## Table of density, formation energy and mean nearest-neighbour distance for crystals of space group R3

Using UPET 0.3.1 with PET-OMat-S, we computed the density, formation energy and mean nearest-neighbour distance of 8 crystals of space group R3. The results are listed in the table.

| crystal | density (g/cm³) | formation energy (eV/atom) | mean nearest-neighbour distance (Å) |
|---|---|---|---|
| InAu4Sn | 13.70 | -0.12 | 2.85 |
| Co3NiSn4 | 9.27 | 0.03 | 2.61 |
| Co3NiGe4 | 8.66 | -0.21 | 2.39 |
| Si7Ge | 2.97 | 0.16 | 2.36 |
| CoNi3Si4 | 6.41 | -0.45 | 2.34 |
| Co3NiSi4 | 6.59 | -0.57 | 2.32 |
| WMoN2 | 12.63 | -0.38 | 2.17 |
| Y2AlN3 | 4.45 | -1.41 | 2.05 |

When the crystals were compared, those with a larger mean nearest-neighbour distance mostly also had a higher formation energy. This did not hold for InAu4Sn and Si7Ge. The mean nearest-neighbour distance of InAu4Sn was larger, 2.85 Å against 2.36 Å, yet its formation energy was lower, -0.12 eV/atom against 0.16 eV/atom. Going down the group in the series Co3NiSi4 -0.57 eV/atom, Co3NiGe4 -0.21 eV/atom, Co3NiSn4 0.03 eV/atom, the formation energy rose each time.